Crystals of space group P-3m1: calculated elastic constant C44 and transverse speed of sound

Using UPET 0.3.1 at the PET-OMAD-S level, the elastic constant C44 and transverse speed of sound were computed for 13 crystals of space group P-3m1, and the table below reports them.

| crystal | C44 (GPa) | transverse speed of sound (km/s) |
|---|---|---|
| Nb2VC3 | 191.39 | 4.61 |
| ZnSn2Se3 | 27.49 | 1.80 |
| Pd3Si2 | 17.54 | 1.74 |
| Sn3TeSe2 | 42.65 | 1.90 |
| Y2O3 | 79.57 | 2.92 |
| Hf2VN3 | 189.62 | 3.29 |
| La2SO2 | 35.13 | 2.68 |
| AlIn2N3 | 108.90 | 3.93 |
| GaIn2Se3 | 22.64 | 1.76 |
| Sc2InN3 | 93.63 | 4.42 |
| Pb3TeSe2 | 43.12 | 1.70 |
| HfW2Mo3N6 | 258.53 | 3.98 |
| V2C | 53.63 | 3.82 |

The two properties tend to move together: where the elastic constant C44 is higher, the transverse speed of sound is usually higher too. The tendency does not hold for Pb3TeSe2 and ZnSn2Se3. Here the crystal with the higher elastic constant C44 is Pb3TeSe2 (43.12 GPa against 27.49 GPa), but the transverse speed of sound of Pb3TeSe2 (1.70 km/s) is lower than that of ZnSn2Se3 (1.80 km/s). Among all entries, HfW2Mo3N6 shows the highest elastic constant C44 and Pd3Si2 the lowest elastic constant C44, with values of 258.53 GPa and 17.54 GPa respectively. The crystals Nb2VC3 and Hf2VN3 have nearly the same elastic constant C44 (191.39 GPa and 189.62 GPa) but clearly different values of transverse speed of sound, 4.61 km/s and 3.29 km/s respectively. Averaged over the 4 crystals that contain nitrogen, the elastic constant C44 is 162.67 GPa. For the rest of the table the mean is 57.02 GPa.